### A comparison of density of states near the Fermi level, mean nearest-neighbour distance and band gap in crystals that contain gallium

The table below lists the density of states near the Fermi level, mean nearest-neighbour distance and band gap of 10 crystals that contain gallium. All values were calculated with r2SCAN in the unnamed plane-wave code.

```
crystal        structure  DOS within 0.2 eV of the Fermi level (states/eV per atom)  mean nearest-neighbour distance (Å)  band gap (eV)
Ti3Ga         Cu3Au type                                                       0.94                               2.8331            0.0
Sc2ZnGa           P4/mmm                                                       0.61                               2.8850            0.0
ScAl2GaSb4        P4/mmm                                                       0.46                               2.8686            0.0
GaIn3               Cmmm                                                       0.41                               3.0614            0.0
GaAs           NiAs type                                                       0.38                               2.6740            0.0
GaNiAs      half-Heusler                                                       0.31                               2.4600            0.0
Li3Ga2              R-3m                                                       0.18                               2.6521            0.0
NbGa3             I4/mmm                                                       0.14                               2.6808            0.0
Ga3In2Sb5            R3m                                                       0.02                               2.7004            0.0
Ga2SbP               R3m                                                       0.02                               2.4379            0.0
```

There is a general tendency for the mean nearest-neighbour distance and the density of states near the Fermi level to rise together, so a larger mean nearest-neighbour distance usually comes with a higher density of states near the Fermi level. Ga3In2Sb5 and GaNiAs go against this tendency. Ga3In2Sb5 has the larger mean nearest-neighbour distance of the two (2.7004 Å against 2.4600 Å), but its density of states near the Fermi level (0.02 states/eV per atom) is lower than that of GaNiAs (0.31 states/eV per atom). Looking at the mean nearest-neighbour distance, the two ends of the range are GaIn3 with 3.0614 Å and Ga2SbP with 2.4379 Å.